With r2SCAN in VASP 6.6.1, the minimum direct gap, ionisation energy and electron affinity were calculated for 10 films with (10-10) faces. The results are listed in the table. A separate method, PBE, was used earlier to relax the structures.

```
crystal	crystal structure	film	minimum direct gap (eV)	ionisation energy (eV)	electron affinity (eV)
LiCl(10-10)	wurtzite	13.6 Å	6.46	7.83	1.37
AlN(10-10)	wurtzite	10.8 Å	3.21	5.85	2.74
MgTe(10-10)	wurtzite	16.0 Å	2.98	6.11	3.13
K2PtF6(10-10)	P-3m1	15.3 Å	2.89	6.29	3.41
ZnSe(10-10)	–	10 Å, Se at the surface	2.14	5.98	3.85
PbS(10-10)	P6_3mc	7.1 Å	1.22	5.23	4.00
GaN(10-10)	wurtzite	8.4 Å	1.87	5.88	4.05
ZnO(10-10)	wurtzite	11.4 Å	1.25	6.04	4.79
HfTa2O6(10-10)	P-3m1	6.3 Å	0.29	4.99	4.80
InN(10-10)	wurtzite	12.4 Å	0.35	5.29	4.94
```

In most cases, a larger minimum direct gap goes with a higher ionisation energy. Exceptions may occur. AlN(10-10) is an exception. Its minimum direct gap is larger than that of ZnO(10-10) (3.21 eV against 1.25 eV). Yet its ionisation energy, 5.85 eV, is lower than that of ZnO(10-10), 6.04 eV. At the top of the range in ionisation energy stands LiCl(10-10), with 7.83 eV. At the bottom stands HfTa2O6(10-10), with 4.99 eV.